## Computed defect formation energy and density of states near the Fermi level of point defects in crystals that contain palladium

Calculated defect formation energy and density of states near the Fermi level for 9 point defects in crystals that contain palladium are given in the table. The calculations used LDA as implemented in VASP.

\begin{tabular}{lrrrr}
\hline
crystal & crystal structure & defect & defect formation energy (eV) & DOS within 0.4 eV of the Fermi level (states/eV per atom) \\
\hline
NiPdSi & P-62m & Ni-on-Pd antisite, cell of 27 atoms & 0.369 & 0.24 \\
PdAs2 & Pa-3 & Pd-on-As antisite, cell of 24 atoms & 0.988 & 0.28 \\
TiPd2PtSi4 & Pm & Si-on-Pd antisite (11-fold site), cell of 32 atoms & 1.296 & 0.36 \\
PdPtSi2 & Pmn2\_1 & Si vacancy (site 2 of 2), +1.6\% biaxial strain in the (001) plane, cell of 31 atoms & 1.374 & 0.24 \\
Pd2Si & P-62m & Pd vacancy (4-fold site), cell of 26 atoms & 1.647 & 0.22 \\
SrPd5 & P6/mmm & Pd vacancy (8-fold site), cell of 35 atoms & 1.693 & 0.82 \\
CoPd2RuSi8 & P2/m & Si vacancy (next to 2 Co, 1 Pd, 1 Ru and 6 Si), cell of 23 atoms & 2.167 & 0.40 \\
CoPdTe4 & P2/m & B interstitial, −1.6\% biaxial strain in the (001) plane, cell of 25 atoms & 2.226 & 0.48 \\
TiMnPd2Sb2 & R3m & Sb vacancy (site 2 of 2), cell of 23 atoms & 3.819 & 0.51 \\
\hline
\end{tabular}

The density of states near the Fermi level ranges from 0.22 states/eV per atom for the Pd vacancy in Pd2Si to 0.82 states/eV per atom for the Pd vacancy in SrPd5. Crystals with a higher density of states near the Fermi level tend to have a higher defect formation energy as well, although the trend is not strict. One departure from the trend: the Pd-on-As antisite in PdAs2 has a higher density of states near the Fermi level than the Pd vacancy in Pd2Si (0.28 states/eV per atom versus 0.22 states/eV per atom), while its defect formation energy is lower (0.988 eV versus 1.647 eV). Averaged over the 5 crystals that contain silicon, the density of states near the Fermi level is 0.29 states/eV per atom. For the rest of the table the mean is 0.52 states/eV per atom.

Only neutral defects are considered here, and the energies assume exchange of atoms with the pure elements.